I ran HSE06 calculations in VASP 6.6.1 for 6 point defects in crystals that contain indium, and the table collects the resulting gap between filled and empty levels and maximum atomic spin moment.

```
crystal   crystal structure                                    defect  gap between filled and empty levels (eV)  max. spin moment of an atom (μB)
InP             zinc blende  far pair of Fe dopants, cell of 32 atoms                                      0.91                             3.806
InAs            zinc blende                                  12.5% Nb                                      0.22                             1.397
In2Si2O7               C2/m                Ga-doped, cell of 44 atoms                                      1.93                             0.416
In2O3                  R-3c                 P-doped, cell of 30 atoms                                      0.82                             0.351
TaInO4                 P2/c                Zn-doped, cell of 24 atoms                                      0.00                             0.182
InAgO2                 R-3m                Hg-doped, cell of 28 atoms                                      0.00                             0.066
```

On the whole, the gap between filled and empty levels rises along with the maximum atomic spin moment: where the maximum atomic spin moment is larger, the gap between filled and empty levels is usually larger too. The trend does not hold everywhere. InP (far pair of Fe dopants) has a larger maximum atomic spin moment than Ga-doped In2Si2O7 (3.806 μB vs. 0.416 μB), and still its gap between filled and empty levels (0.91 eV) is smaller than that of Ga-doped In2Si2O7 (1.93 eV).